### Table of longitudinal speed of sound and Poisson's ratio for crystals of space group Im-3m

For 7 crystals of space group Im-3m, the longitudinal speed of sound and Poisson's ratio were calculated with r2SCAN using the unnamed code. The values are given below. The column with the mean atomic mass is derived from the formula, not from the calculated results.

| crystal | mean atomic mass (u) | longitudinal speed of sound (km/s) | Poisson's ratio |
|---|---|---|---|
| Nb3W5 | 150 | 5.151 | 0.3271 |
| Y4In3Cu | 95 | 4.167 | 0.2901 |
| Al4Co3Ru | 48 | 7.622 | 0.2175 |
| Al4Rh3Ru | 65 | 6.896 | 0.2556 |
| W3MoO12 | 52 | 8.197 | 0.2721 |
| YSc3Cu4 | 60 | 5.163 | 0.2881 |
| Y4InCu3 | 83 | 4.494 | 0.2640 |

Poisson's ratio and mean atomic mass follow each other loosely: the crystals with a higher Poisson's ratio are mostly those with a higher mean atomic mass. A counterexample is given by W3MoO12 and Al4Rh3Ru. Although W3MoO12 has the higher Poisson's ratio (0.2721 against 0.2556), a lower mean atomic mass is obtained for it (52 u against 65 u). The lowest Poisson's ratio is obtained for Al4Co3Ru (0.2175) and the highest Poisson's ratio for Nb3W5 (0.3271).